Lattice parameter b and volume per atom of crystals of space group P2/m that contain carbon

The following table gives calculated lattice parameter b and volume per atom for 12 crystals of space group P2/m that contain carbon. The calculations used PET-MAD-S 1.6 and were carried out with UPET 0.3.1.

```
crystal     b (Å)  volume per atom (Å³)
Th3B2C3      3.73                 15.63
Ta2W2CN      3.04                 12.92
ZrTa2Mo3C6   3.14                 10.98
Nb6CN5       3.12                 10.96
TiTaNb2C4    3.14                 10.95
Ta6CN5       3.11                 10.81
HfTi2MoC4    3.12                 10.72
Ti2NbMoC4    3.09                 10.48
GaAgB4C4     2.76                 10.24
AlAgB4C4     2.75                  9.60
V6CN5        2.90                  8.68
Li3AgB4C4    2.77                  8.35
```

Across the table, the volume per atom mostly rises with the lattice parameter b, though not in every case. The tendency does not hold for HfTi2MoC4 and Ta2W2CN. Although the lattice parameter b of HfTi2MoC4 is larger (3.12 Å compared with 3.04 Å), its volume per atom, 10.72 Å³, is smaller than that of Ta2W2CN, 12.92 Å³. A further exception concerns V6CN5 and GaAgB4C4. V6CN5 has the larger lattice parameter b (2.90 Å against 2.76 Å), yet its volume per atom is smaller (8.68 Å³ against 10.24 Å³). Th3B2C3 shows the largest lattice parameter b in the set, 3.73 Å, while AlAgB4C4 shows the smallest, 2.75 Å. Of the crystals listed, 3 contain silver. Their mean lattice parameter b is 2.76 Å, against 3.15 Å for the remainder. The series V6CN5 2.90 Å, Nb6CN5 3.12 Å, Ta6CN5 3.11 Å shows the lattice parameter b rising at some steps and falling at others.